Change in volume per atom and distance to the site's neighbours in point defects in crystals that contain selenium, computed values

Calculated values only: change in volume per atom and distance to the site's neighbours of 8 point defects in crystals that contain selenium, obtained with the unnamed plane-wave code at the PBE level.

| crystal | crystal structure | defect | change in volume (%) | mean distance to neighbours (Å) |
|---|---|---|---|---|
| Cd5Se2S3 | Cm | 25% Bi | 2.7 | 2.86 |
| MgZnSeS | P3m1 | Sb-doped, cell of 48 atoms | 1.7 | 2.62 |
| AgSe | zinc blende | Cd-doped, cell of 32 atoms | 0.8 | 2.67 |
| InCuSe2 | I-42d | Cd-doped, cell of 32 atoms | -0.3 | 2.67 |
| CrAgSe2 | R3m | Co-doped, +1% biaxial strain in the (0001) plane, cell of 28 atoms | -1.5 | 2.54 |
| Cd2SnSe3 | P-3m1 | Ga-doped, cell of 24 atoms | -2.1 | 2.92 |
| LiSbSe2 | P2_1/m | 25% Ge | -4.6 | 2.70 |
| Pb4SeS3 | Cmmm | 25% Al, +1.5% biaxial strain in the (001) plane | -8.8 | 2.77 |

Here the distance to the site's neighbours gives no useful hint about the change in volume per atom. Between Co-doped CrAgSe2 (2.54 Å) and Ga-doped Cd2SnSe3 (2.92 Å) lies the whole spread of distance to the site's neighbours in this table.